## Computed lattice parameter c, elastic constant C13 and elastic constant C11, crystals of the NiAs type

The table below lists the lattice parameter c, elastic constant C13 and elastic constant C11 of 7 crystals of the NiAs type, which we calculate with PET-MAD-S 1.6 in UPET.

```
crystal	c (Å)	C13 (GPa)	C11 (GPa)
NbC	5.53	201.5	474
ZrN	5.58	120.0	476
AlP	5.73	52.6	171
AlAs	6.00	58.1	143
NbS	6.68	129.1	232
AlCu	8.07	66.2	168
ZnCu	8.28	70.3	169
```

ZrN shows the highest elastic constant C11 in the table, at 476 GPa, while AlAs has the lowest, at 143 GPa. In most cases, a higher elastic constant C13 goes together with a higher elastic constant C11. Compare AlCu with AlP: AlCu has the higher elastic constant C13, 66.2 GPa against 52.6 GPa, while its elastic constant C11 of 168 GPa is lower than the 171 GPa of AlP. The 3 crystals that contain aluminium have a mean elastic constant C11 of 161 GPa, the others one of 338 GPa.